Calculated Fermi velocity, density of states near the Fermi level and volume per atom of crystals that contain aluminium

Calculated values of the Fermi velocity, density of states near the Fermi level and volume per atom are presented for 7 crystals that contain aluminium. The calculations were carried out with the unnamed plane-wave code at the HSE06 level.

<table>
<tr><th>crystal</th><th>structure</th><th>mean Fermi velocity (×10⁵ m/s)</th><th>DOS within 0.2 eV of the Fermi level (states/eV per atom)</th><th>volume per atom (Å³)</th></tr>
<tr><td>ZrAlNi2</td><td>Heusler</td><td>4.18</td><td>0.613</td><td>14.05</td></tr>
<tr><td>Nb2AlC</td><td>R-3m</td><td>5.03</td><td>0.438</td><td>14.66</td></tr>
<tr><td>Al2NiPt</td><td>Heusler</td><td>10.50</td><td>0.292</td><td>13.16</td></tr>
<tr><td>Al2PtIr</td><td>Heusler</td><td>5.96</td><td>0.501</td><td>13.89</td></tr>
<tr><td>HfAlNi2</td><td>Heusler</td><td>4.72</td><td>0.536</td><td>13.87</td></tr>
<tr><td>Ti2AlW</td><td>P4/mmm</td><td>5.21</td><td>0.402</td><td>16.05</td></tr>
<tr><td>AlAu2</td><td>I4/mmm</td><td>13.04</td><td>0.209</td><td>16.41</td></tr>
</table>

In broad terms, the density of states near the Fermi level tends to be lower where the Fermi velocity is higher. One exception is Al2PtIr relative to Nb2AlC. The Fermi velocity is 5.96 ×10⁵ m/s for Al2PtIr and 5.03 ×10⁵ m/s for Nb2AlC, but the density of states near the Fermi level of Al2PtIr, 0.501 states/eV per atom, is higher than the 0.438 states/eV per atom of Nb2AlC. Of the crystals considered, AlAu2 has the highest Fermi velocity, at 13.04 ×10⁵ m/s, whereas ZrAlNi2 has the lowest, at 4.18 ×10⁵ m/s.